**Calculated ionisation energy and electron affinity of films that contain chlorine**

With HSE06 in Quantum ESPRESSO, the ionisation energy and electron affinity were calculated for 8 films that contain chlorine. The table collects the results. The geometries come from an earlier relaxation with PBE.

```
crystal        crystal structure                               film  ionisation energy (eV)  electron affinity (eV)
CsAg2Cl3(001)                  –            11 Å, Ag at the surface                    7.81                    5.22
TiBrCl(100)               P4/nmm                             11.5 Å                    5.97                    3.14
Si3Cl(111)                     –  10 Å, H-capped, Cl at the surface                    6.31                    4.68
KCl(110)                       –              8 Å, K at the surface                    6.39                    1.12
LaCl3(0001)               P6_3/m                              4.4 Å                    9.20                    2.73
CsCl(001)                      –            11 Å, Cs at the surface                    6.67                    0.93
KNa2Cl3(110)                   –             8 Å, Na at the surface                    6.91                    2.31
Rb2KCl3(110)                   –             8 Å, Rb at the surface                    6.16                    0.93
```

Of the entries, 3 contain potassium. Their mean electron affinity is 1.45 eV, while the remaining crystals average 3.34 eV. In this table, electron affinity and ionisation energy show no clear relation.